MACE calculations with MACE-MPA-0 give the mean nearest-neighbour distance and surface energy listed here for 8 films with (010) faces.

```
crystal         crystal structure    film  mean nearest-neighbour distance (Å)  surface energy (J/m²)
SiO2(010)                      Cc  13.2 Å                               1.5947                  1.686
PtIr(010)                    Pmmn  11.6 Å                               2.6801                  2.405
PtIrSi2(010)               P2_1/m   7.1 Å                               2.3749                  1.799
TiTaAl6(010)                 C2/m   5.7 Å                               2.6843                  1.898
GaInSb2(010)                   Cm  11.6 Å                               2.9177                  0.265
NiCuRu(010)                  Imm2   9.0 Å                               2.5281                  2.047
Al3CoRhRu(010)               Amm2   6.2 Å                               2.5215                  2.174
TiSiN2O(010)                   Cc   5.8 Å                               1.6863                  1.290
```

In this table the surface energy and the mean nearest-neighbour distance show no clear relation. Of all crystals here, PtIr(010) has the highest surface energy and GaInSb2(010) the lowest.